Calculations with PBE+D3(BJ), carried out in GPAW 26.7.0, provide the density of states near the Fermi level and density of the 13 crystals that contain titanium listed below.

| crystal | structure | DOS within 0.2 eV of the Fermi level (states/eV per atom) | density (g/cm³) |
|---|---|---|---|
| TiS2 | P6_3mc | 0.175 | 3.36 |
| ZrTiP2Cl2 | Pmm2 | 0.159 | 3.53 |
| TiGeSeS3 | P3m1 | 0.135 | 4.18 |
| Ti2TeSeS2 | P3m1 | 0.375 | 4.87 |
| TiSnSe2S2 | C2/m | 0.281 | 4.87 |
| TiNb2Se2S4 | P-3m1 | 0.490 | 5.05 |
| LiTi3Se6 | P-3m1 | 0.418 | 5.36 |
| ZrTiAs2Br2 | P2/m | 0.414 | 5.47 |
| TiSnSe4 | P2/m | 0.292 | 5.74 |
| TiSnTe4 | P3m1 | 0.572 | 6.63 |
| ZrTiTe4 | P2/m | 0.379 | 6.77 |
| ZrTiTe4 | P-3m1 | 0.405 | 6.78 |
| TiTaSe4 | P-6m2 | 0.581 | 7.10 |

The density ranges from 3.36 g/cm³ for TiS2 to 7.10 g/cm³ for TiTaSe4. The data indicate that density of states near the Fermi level and density tend to increase together. A higher density of states near the Fermi level is mostly accompanied by a higher density. This does not hold for TiNb2Se2S4 and ZrTiTe4 (P2/m). The density of states near the Fermi level is 0.490 states/eV per atom for TiNb2Se2S4 and 0.379 states/eV per atom for ZrTiTe4 (P2/m), whereas the density is 5.05 g/cm³ for TiNb2Se2S4 and 6.77 g/cm³ for ZrTiTe4 (P2/m), so that the density of TiNb2Se2S4 is lower.